Calculated formation energy, volume per atom, maximum zone-centre phonon frequency without LO shift and minimum optical phonon frequency are given below for 10 crystals of three elements. All values were obtained with PET-OMAD-S using UPET.

| crystal | formation energy (eV/atom) | volume per atom (Å³) | max. phonon at Γ, no LO shift (cm⁻¹) | min. optical phonon at Γ (cm⁻¹) |
|---|---|---|---|---|
| NbMo3N4 (Cmmm) | −0.48 | 10.0 | 574.3 | −321.6 |
| Hg5Te3Se2 (R3m) | −0.15 | 32.3 | 164.5 | 13.9 |
| ZnHgSe2 (Pmn2_1) | −0.43 | 25.3 | 215.2 | 20.3 |
| CdCu4S5 (R3m) | −0.25 | 18.2 | 327.2 | 33.5 |
| GeSn2C (Pmn2_1) | 0.53 | 21.2 | 547.2 | 48.6 |
| Cu2AgSn (Pmn2_1) | 0.02 | 15.3 | 192.8 | 55.0 |
| LiGaSb (P6_3/mmc) | −0.24 | 20.2 | 329.9 | 61.8 |
| TaMoSi (Fmmm) | −0.48 | 15.0 | 447.6 | 118.0 |
| TiAlC2 (P4/mmm) | −0.12 | 9.8 | 657.0 | 146.5 |
| NbVB (P3m1) | −0.22 | 12.8 | 633.9 | 227.2 |

On the whole, the volume per atom tends to be smaller where the maximum zone-centre phonon frequency without LO shift is higher. Compare GeSn2C and Cu2AgSn: the maximum zone-centre phonon frequency without LO shift is higher for GeSn2C (547.2 cm⁻¹ as opposed to 192.8 cm⁻¹), yet the volume per atom of GeSn2C is larger, at 21.2 Å³ against 15.3 Å³. Hg5Te3Se2 has the largest volume per atom in the table, at 32.3 Å³, while TiAlC2 has the smallest, at 9.8 Å³. In this table of phonon frequencies, negative entries represent imaginary frequencies and point to an instability of the structure in its present form.